### Screening crystals of two elements by transverse speed of sound and maximum zone-centre phonon frequency without LO shift

For each of 8 crystals of two elements, we calculated the transverse speed of sound and maximum zone-centre phonon frequency without LO shift with PW91, using VASP 6.6.1.

\begin{tabular}{lrrr}
\hline
crystal & structure & transverse speed of sound (km/s) & max. phonon at Γ, no LO shift (cm⁻¹) \\
\hline
Bi5Sb3 & R3m & 1.4 & 126 \\
YCd3 & Fm-3m & 1.7 & 148 \\
HfRu & CsCl type & 2.7 & 160 \\
Nb3W & P4/mmm & 1.9 & 234 \\
GaAs & wurtzite & 2.8 & 254 \\
ScN & rock salt & 6.1 & 282 \\
HfN & rock salt & 3.4 & 486 \\
SiC & zinc blende & 7.7 & 774 \\
\hline
\end{tabular}

Of all the crystals in the table, SiC has the highest transverse speed of sound (7.7 km/s) and Bi5Sb3 has the lowest transverse speed of sound (1.4 km/s). Crystals with a higher transverse speed of sound tend to have a higher maximum zone-centre phonon frequency without LO shift as well, though not without exceptions. Compare HfRu and Nb3W. The transverse speed of sound of HfRu (2.7 km/s) is higher than that of Nb3W (1.9 km/s), but the maximum zone-centre phonon frequency without LO shift of HfRu (160 cm⁻¹) is lower than that of Nb3W (234 cm⁻¹).